# Mean nearest-neighbour distance, maximum atomic spin moment and density across a set of crystals that contain tantalum

We take 10 crystals that contain tantalum and compare their mean nearest-neighbour distance, maximum atomic spin moment and density, calculated with PBEsol using Quantum ESPRESSO. The mean atomic mass is not a calculated result. It follows directly from the formula.

```
crystal               mean nearest-neighbour distance (Å)  mean atomic mass (u)  max. spin moment of an atom (μB)  density (g/cm³)
Sc2TaNbFe2Ru2 (P4mm)                               2.6475                 84.70                              0.22             9.43
TaVSe5 (C2/m)                                      2.3575                 89.54                              0.47             4.15
TaVN2 (P4/mmm)                                     2.1208                 64.98                              0.51            11.24
TaNbCo4 (P-6m2)                                    2.4707                 84.93                              0.78            11.55
TaCrN2 (P3m1)                                      1.9103                 65.24                              1.12             9.52
TiTaNbVSe8 (P-1)                                   2.5046                 83.70                              1.32             6.79
Ta3NbCr2C6 (Pmm2)                                  2.1439                 67.65                              1.81            10.90
Ta2CrC3 (Immm)                                     2.1486                 74.99                              1.89            12.06
TaCrO4 (I4_1md)                                    1.9422                 49.49                              2.32             7.65
Ta2MnO6 (P4_2/mnm)                                 2.0004                 56.98                              3.96             8.15
```

- The largest maximum atomic spin moment belongs to Ta2MnO6, at 3.96 μB, and the smallest maximum atomic spin moment to Sc2TaNbFe2Ru2, at 0.22 μB.
- A higher mean atomic mass usually comes with a smaller maximum atomic spin moment here, with some exceptions.
- The trend fails for TiTaNbVSe8 and TaVN2. TiTaNbVSe8 leads in mean atomic mass, 83.70 u to 64.98 u, and yet its maximum atomic spin moment of 1.32 μB is larger than the 0.51 μB of TaVN2.
- The 3 crystals that contain vanadium have a mean maximum atomic spin moment of 0.77 μB. For the others it is 1.73 μB.